Summary of change in volume per atom, maximum gap near the Fermi level and distance to the site's neighbours for magnesium-doped crystals

For 9 magnesium-doped crystals, the change in volume per atom, maximum gap near the Fermi level and distance to the site's neighbours were calculated with r2SCAN+rVV10, using the unnamed plane-wave code, and are summarised in the table.

| crystal | crystal structure | defect | change in volume (%) | max. gap near the Fermi level (eV) | mean distance to neighbours (Å) |
|---|---|---|---|---|---|
| Ba2CuO2F | R-3m | Mg-doped, cell of 42 atoms | 0.90 | 1.5 | 1.8753 |
| LiH | rock salt | Mg-doped, cell of 54 atoms | 1.62 | 3.6 | 1.9627 |
| PbTiO3 | P4mm | Mg-doped, cell of 40 atoms | 1.72 | 2.2 | 2.0259 |
| Ga2In6As7P | Pm | Mg-doped, cell of 32 atoms | 0.91 | 0.5 | 2.5745 |
| HgSe | P3_221 | Mg-doped, cell of 24 atoms | -1.19 | 1.0 | 2.5761 |
| MoSe2 | P6_3/mmc | Mg-doped, cell of 24 atoms | 1.73 | 0.4 | 2.6046 |
| PbS | rock salt | Mg-doped, cell of 32 atoms | -1.89 | 0.6 | 2.7567 |
| GeSb2Te4 | R3m | Mg-doped, cell of 28 atoms | 0.00 | 0.3 | 2.8485 |
| PbSe | rock salt | Mg-doped, cell of 32 atoms | -1.66 | 0.6 | 2.8768 |

Crystals with a larger maximum gap near the Fermi level tend to have a smaller distance to the site's neighbours, though not without exceptions. One departure from this is found for Mg-doped PbSe compared with Mg-doped MoSe2. The maximum gap near the Fermi level is larger for Mg-doped PbSe (0.6 eV against 0.4 eV), but the distance to the site's neighbours is larger (2.8768 Å against 2.6046 Å).